This table holds calculated minimum direct gap, ionisation energy and mean nearest-neighbour distance for 9 films with (101) faces. The method is LDA, and the program is CP2K.

| crystal | crystal structure | film | minimum direct gap (eV) | ionisation energy (eV) | mean nearest-neighbour distance (Å) |
|---|---|---|---|---|---|
| TiO2(101) | – | 10 Å, O at the surface | 2.0 | 6.9 | 1.824 |
| ZrO2(101) | P4_2/nmc | 11.8 Å | 3.7 | 7.2 | 2.074 |
| InTlSe2(101) | I4/mcm | 7.6 Å | 1.4 | 5.0 | 2.674 |
| GeO2(101) | – | 7 Å, O at the surface | 2.5 | 7.5 | 1.757 |
| Ti2SO3(101) | – | 10 Å, S at the surface | 1.6 | 7.3 | 1.887 |
| Ti2SeO3(101) | – | 10 Å, Se at the surface | 0.9 | 6.5 | 1.919 |
| Ge3S2O4(101) | – | 7 Å, S at the surface | 1.1 | 6.3 | 1.925 |
| Ge3Se2O4(101) | – | 7 Å, Se at the surface | 0.8 | 5.3 | 1.953 |
| Bi2SeO2(101) | I4/mmm | 11.1 Å | 1.3 | 4.9 | 2.349 |

- Crystals with a higher ionisation energy mostly have a smaller mean nearest-neighbour distance.
- ZrO2(101) and Ti2SeO3(101) go against this. ZrO2(101) has the higher ionisation energy, 7.2 eV to 6.5 eV, while its mean nearest-neighbour distance of 2.074 Å is larger than the 1.919 Å of Ti2SeO3(101).
- The mean nearest-neighbour distance ranges from 1.757 Å for GeO2(101) up to 2.674 Å for InTlSe2(101).